Densities of crystals that contain antimony

7 crystals that contain antimony. Columns: densities. Values calculated with PBE, run in the unnamed code. Mean atomic mass: taken from the formula, not computed.

```
crystal     structure  mean atomic mass (u)  density (g/cm³)
Ca4NbSbS8        C2/m                  45.1             3.01
Ge2BiSbTe5         Cm                 123.8             6.22
Ta2NbSbO10       Amm2                  52.6             4.99
LiSbSe2        P4/mmm                  71.7             5.12
LiSbSeS            Pm                  59.9             4.21
TaSbO4           Pnna                  61.1             7.18
Ga3InSb4           Cm                 101.4             5.33
```

TaSbO4 has the highest density in the table, 7.18 g/cm³. Ca4NbSbS8 has the lowest, 3.01 g/cm³. Where the density is higher, the mean atomic mass is mostly higher too. Counterexample: density of TaSbO4 is higher than that of Ga3InSb4 (7.18 g/cm³, 5.33 g/cm³), yet the mean atomic mass of TaSbO4 is lower (61.1 u, 101.4 u). A larger volume per atom (31.57 Å³ for Ga3InSb4, 14.13 Å³ for TaSbO4) outweighs the heavier atoms of Ga3InSb4, so Ga3InSb4 is the less dense of the two.